The shear modulus, elastic constant C44 and basal-plane product of resistivity and mean free path of 9 crystals that contain germanium are given below. Each value is a calculated result. The calculations used PBEsol in VASP 6.6.1.

```
crystal            shear modulus (GPa)  C44 (GPa)  basal-plane product of resistivity and mean free path (×10⁻¹⁶ Ω m²)
CuAgGe2 (P-3m1)                     28      34.45                                                                  7.8
ZrTiGe (P4/nmm)                     41      53.10                                                                 14.3
Sc2GeS (R-3m)                       42      78.09                                                                 22.4
SrCu2Ge2 (I4/mmm)                   45      44.15                                                                 14.5
ZrTaGe2 (P4/mmm)                    60      28.92                                                                 14.5
CaCo2Ge2 (I4/mmm)                   67      70.64                                                                 19.3
AlCo2Ge2 (P-3m1)                    73      61.21                                                                 13.7
NbNiGe (P6_3mc)                     90      92.35                                                                 63.1
TaSiGe (P4/nmm)                    116     144.28                                                                 12.3
```

The elastic constant C44 ranges from 28.92 GPa to 144.28 GPa. The low end is ZrTaGe2. The high end is TaSiGe. Crystals with a higher shear modulus mostly have a higher elastic constant C44 as well. This is a tendency, not a strict rule. ZrTaGe2 and ZrTiGe go against this tendency. ZrTaGe2 has the higher shear modulus, 60 GPa against 41 GPa. Yet its elastic constant C44 is lower, 28.92 GPa against 53.10 GPa.